We calculated ionisation energy, band gap and electron affinity for 10 sheets that contain hafnium. The method was r2SCAN and the program was GPAW 26.7.0. The results are collected in the table below. The atomic positions and cell shapes had already been relaxed with PBE+D3(BJ). The present calculations start from those structures.

```json
[
  {"crystal": "HfO2", "form": "3 layers", "ionisation energy (eV)": 8.2, "band gap (eV)": 5.168, "electron affinity (eV)": 3.05},
  {"crystal": "HfS2", "form": "2 layers", "ionisation energy (eV)": 6.6, "band gap (eV)": 1.470, "electron affinity (eV)": 5.17},
  {"crystal": "ZrHfS4", "form": "single layer", "ionisation energy (eV)": 6.7, "band gap (eV)": 1.434, "electron affinity (eV)": 5.26},
  {"crystal": "HfSnSe4", "form": "single layer", "ionisation energy (eV)": 6.1, "band gap (eV)": 0.902, "electron affinity (eV)": 5.19},
  {"crystal": "Hf2TiS6", "form": "2 layers", "ionisation energy (eV)": 6.4, "band gap (eV)": 0.764, "electron affinity (eV)": 5.66},
  {"crystal": "HfSe2", "form": "parallel, Se over Se", "ionisation energy (eV)": 5.8, "band gap (eV)": 0.743, "electron affinity (eV)": 5.05},
  {"crystal": "Hf3Te2SeS3", "form": "single layer", "ionisation energy (eV)": 5.1, "band gap (eV)": 0.392, "electron affinity (eV)": 4.75},
  {"crystal": "HfSn3Se8", "form": "single layer", "ionisation energy (eV)": 6.1, "band gap (eV)": 0.327, "electron affinity (eV)": 5.79},
  {"crystal": "Hf2TiSe6", "form": "2 layers", "ionisation energy (eV)": 5.6, "band gap (eV)": 0.236, "electron affinity (eV)": 5.33},
  {"crystal": "HfTeS", "form": "parallel, S over Hf", "ionisation energy (eV)": 5.5, "band gap (eV)": 0.233, "electron affinity (eV)": 5.24}
]
```

The highest ionisation energy in this set belongs to HfO2, and the lowest ionisation energy belongs to Hf3Te2SeS3. Their values are 8.2 eV and 5.1 eV. Most crystals with a larger band gap also have a higher ionisation energy. This is a tendency, not a strict rule. Not every pair fits. Compare Hf3Te2SeS3 (band gap 0.392 eV, ionisation energy 5.1 eV) with Hf2TiSe6 (band gap 0.236 eV, ionisation energy 5.6 eV). The band gap is larger for Hf3Te2SeS3, and yet the ionisation energy is lower. Of the crystals in the table, 5 contain selenium. These have a mean ionisation energy of 5.7 eV. The other crystals have a mean of 6.7 eV.